### Table of bulk modulus, Young's modulus, mean nearest-neighbour distance and longitudinal speed of sound for crystals of two elements

This table gives calculated bulk modulus, Young's modulus, mean nearest-neighbour distance and longitudinal speed of sound for 16 crystals of two elements. The calculations used PET-OMAD-S and were run in UPET 0.3.1.

| crystal | structure | bulk modulus (GPa) | Young's modulus (GPa) | mean nearest-neighbour distance (Å) | longitudinal speed of sound (km/s) |
|---|---|---|---|---|---|
| SiC7 | P3m1 | 330.8 | 736 | 1.575 | 14.9 |
| Ti6C5 | C2/m | 191.1 | 357 | 2.067 | 9.0 |
| Mo3Si | Pm-3n | 247.8 | 347 | 2.502 | 6.9 |
| Si9Pb | Imm2 | 78.0 | 104 | 2.374 | 6.1 |
| CuRu3 | P-6m2 | 257.1 | 330 | 2.603 | 6.1 |
| RhIr3 | Cu3Au type | 367.4 | 588 | 2.699 | 5.8 |
| V3Pt | Pm-3n | 221.0 | 260 | 2.446 | 5.7 |
| VPd2 | Immm | 212.0 | 233 | 2.662 | 5.6 |
| Al3Ir | Pmm2 | 151.5 | 155 | 2.650 | 5.4 |
| CoSe2 | Pa-3 | 123.1 | 183 | 2.367 | 5.4 |
| CuIr | R-3m | 258.8 | 291 | 2.612 | 5.0 |
| CdIr4 | R-3m | 272.1 | 342 | 2.702 | 4.8 |
| CuPt | WC type | 202.8 | 192 | 2.643 | 4.3 |
| RuSb4 | P-1 | 84.6 | 112 | 2.622 | 4.3 |
| SrCa7 | P-6m2 | 16.9 | 20 | 3.876 | 3.9 |
| B2Te5 | I4/m | 29.9 | 63 | 2.389 | 3.3 |

At 14.9 km/s, SiC7 has the highest longitudinal speed of sound in the table, and B2Te5, at 3.3 km/s, has the lowest. In most cases, a crystal with a higher Young's modulus than another also has the higher longitudinal speed of sound of the two. Compared with Si9Pb, CdIr4 has a higher Young's modulus (342 GPa versus 104 GPa) but a lower longitudinal speed of sound (4.8 km/s versus 6.1 km/s), contrary to the general pattern. Taken as a group, the 3 crystals that contain silicon average 9.3 km/s in longitudinal speed of sound. The others average 5.3 km/s.